Results for crystals of three elements: density and mean nearest-neighbour distance

The following table gives the density and mean nearest-neighbour distance for 10 crystals of three elements. The values are results of PBEsol calculations run in VASP 6.6.1. The mean atomic mass in the table is not a calculated result but follows directly from the chemical formula.

| crystal | mean atomic mass (u) | density (g/cm³) | mean nearest-neighbour distance (Å) |
|---|---|---|---|
| Sc2BN3 (P3m1) | 23.8 | 3.4 | 1.8267 |
| YH3O3 (P6_3/m) | 20.0 | 4.0 | 1.1800 |
| K2PtF4 (I4/mmm) | 49.9 | 4.6 | 2.2323 |
| Sr3Ga2Se6 (I4/mmm) | 79.6 | 4.9 | 2.6276 |
| SnSeO (Cm) | 71.2 | 5.8 | 2.3200 |
| BaPbF4 (P4/mmm) | 70.1 | 6.4 | 2.5828 |
| La2Zn6Ge3 (P-62m) | 80.7 | 7.2 | 2.6239 |
| VZn2Au (P4/mmm) | 94.7 | 10.9 | 2.6899 |
| Zr2Ta3C5 (I4/mmm) | 78.5 | 11.2 | 2.2199 |
| SrZrPt4 (F-43m) | 159.9 | 14.6 | 2.8352 |

Among the entries, SrZrPt4 has the highest density, at 14.6 g/cm³, and Sc2BN3 has the lowest density, at 3.4 g/cm³. The data suggest that density and mean atomic mass are linked, in the sense that a higher mean atomic mass is mostly found together with a higher density. The trend does not hold for all pairs. The density of BaPbF4 is higher than that of Sr3Ga2Se6 (6.4 g/cm³ against 4.9 g/cm³), but its mean atomic mass is lower (70.1 u against 79.6 u). The lower density of Sr3Ga2Se6, despite its heavier atoms, is explained by the space they occupy. The volume per atom is 26.9 Å³, compared with 18.1 Å³ for BaPbF4, and this more than offsets the difference in mass. Another case of this kind concerns Zr2Ta3C5 and La2Zn6Ge3. The density of Zr2Ta3C5, at 11.2 g/cm³, is higher than the 7.2 g/cm³ found for La2Zn6Ge3. Nevertheless, its mean atomic mass is lower, with 78.5 u compared with 80.7 u. Although the atoms of La2Zn6Ge3 are heavier than those of Zr2Ta3C5, La2Zn6Ge3 has the lower density. This follows entirely from the volume per atom, which is 18.6 Å³ for La2Zn6Ge3 and 11.6 Å³ for Zr2Ta3C5.